## Crystals that contain mercury: band gaps

The table below holds 10 crystals that contain mercury. Its columns give the band gaps. The values come from calculations with HSE06@PBE in GPAW. The atomic positions and cells had already been relaxed with PBEsol. Mean atomic mass needs no calculation of the crystal. The formula fixes it.

```
crystal       structure  band gap (eV)  mean atomic mass (u)
CsHgAs3O6            R3           2.75                    59
Mg5HgTe2Se3S         Cm           2.24                    71
Ca2MgHgI2N2        Cmm2           1.91                    73
Zn2BeHgTe4           C2           1.82                   106
CaHgAsI            Pmm2           1.81                   111
MgHgS2              R3m           1.71                    72
ZnCdHgS3           P3m1           1.51                    79
Mg3Hg3Se4S2          Cm           1.30                    88
ZnHgSeS             R3m           1.21                    94
Hg3PbTe2Se2          Cm           0.79                   153
```

Look at the mean atomic mass and the band gap side by side. Where the mean atomic mass is higher, the band gap is mostly smaller. One exception is Zn2BeHgTe4 against ZnCdHgS3. Zn2BeHgTe4 has the higher mean atomic mass (106 u against 79 u). Yet its band gap is larger: 1.82 eV against 1.51 eV. We see the same break with CaHgAsI and Mg3Hg3Se4S2. For CaHgAsI, the mean atomic mass is 111 u. For Mg3Hg3Se4S2, it is 88 u. So CaHgAsI has the higher mean atomic mass of the two. Still, its band gap is larger: 1.81 eV for CaHgAsI and 1.30 eV for Mg3Hg3Se4S2.

Keep one limit in mind. Such calculations cannot show that every crystal here can be made. Some have only been described on paper.